### Crystals of two elements and their maximum zone-centre phonon frequency without LO shift, mean nearest-neighbour distance, minimum optical phonon frequency and elastic constant C11

Using SIESTA 5.4.2 at the WC level, we obtain the maximum zone-centre phonon frequency without LO shift, mean nearest-neighbour distance, minimum optical phonon frequency and elastic constant C11 for 11 crystals of two elements. The table below summarizes them.

\begin{tabular}{lrrrrr}
\hline
crystal & structure & max. phonon at Γ, no LO shift (cm⁻¹) & mean nearest-neighbour distance (Å) & min. optical phonon at Γ (cm⁻¹) & C11 (GPa) \\
\hline
In2O & Pn-3m & 320 & 2.2054 & -87.4 & 66.40 \\
TiCu3 & Fm-3m & 280 & 2.5231 & 179.4 & 290.07 \\
Ni3Pd & Cu3Au type & 300 & 2.5386 & 199.7 & 306.33 \\
Zn2Ge & antifluorite & 168 & 2.5739 & 164.1 & 84.96 \\
Si3Bi4 & P-43m & 328 & 2.7356 & 37.9 & 60.21 \\
TiGa & P4/mmm & 265 & 2.7827 & 193.1 & 209.85 \\
Zn2Pb & antifluorite & 129 & 2.8297 & 70.3 & 35.68 \\
FeAu3 & Cu3Au type & 187 & 2.8399 & 91.5 & 180.23 \\
Ag3Au & Cu3Au type & 188 & 2.8733 & 112.9 & 152.64 \\
Li2La & cubic Laves & 373 & 3.1637 & 63.5 & 32.82 \\
LuMg2 & P6\_3/mmc & 233 & 3.2263 & 33.7 & 46.50 \\
\hline
\end{tabular}

Among these crystals, Ni3Pd has the highest elastic constant C11, 306.33 GPa, and Li2La the lowest, 32.82 GPa. On the whole, the minimum optical phonon frequency grows with the elastic constant C11, although the trend admits exceptions. One exception concerns In2O and Zn2Pb: In2O has the higher elastic constant C11, 66.40 GPa compared with 35.68 GPa, but its minimum optical phonon frequency, −87.4 cm⁻¹, is lower than the 70.3 cm⁻¹ of Zn2Pb. Likewise, FeAu3 reaches a higher elastic constant C11 than Zn2Ge (180.23 GPa versus 84.96 GPa) and still has a lower minimum optical phonon frequency, with 91.5 cm⁻¹ against 164.1 cm⁻¹.

We follow the usual convention and print imaginary phonon frequencies as negative values. Any such value tells us that the structure is unstable as it stands.